### Calculated formation energy and Young's modulus for crystals of space group P2_1/c

The table lists formation energy and Young's modulus for 13 crystals of space group P2_1/c. All values were calculated with SevenNet-l3i5 in SevenNet.

```
crystal    formation energy (eV/atom)  Young's modulus (GPa)
Gd2LuScO6                     −3.5212                    180
ZrO2                          −3.3484                    208
ScTaO4                        −3.1704                    239
LiLa2TaO6                     −3.1429                    124
LaLuAl2O6                     −3.1378                    140
NbGaO4                        −2.0410                    224
BaSnO2                        −1.9966                     51
Na2ZnTe2                      −0.7557                     20
NiPtAs4                       −0.3954                    117
ZnP4                          −0.1163                     58
CoAuSe4                       −0.1142                     49
CdCoSb4                       −0.0694                     43
ZnSnN2                         0.0578                    128
```

There is a tendency here. Crystals with a higher Young's modulus usually have a lower formation energy. ZnSnN2 goes against this: its Young's modulus is higher than that of Na2ZnTe2 (128 GPa against 20 GPa), yet its formation energy is higher (0.0578 eV/atom against −0.7557 eV/atom). Crystals that contain oxygen number 7. On average their formation energy is −2.9083 eV/atom. For the remaining crystals it is −0.2322 eV/atom. For formation energy, the top value is 0.0578 eV/atom, for ZnSnN2. The bottom value is −3.5212 eV/atom, for Gd2LuScO6.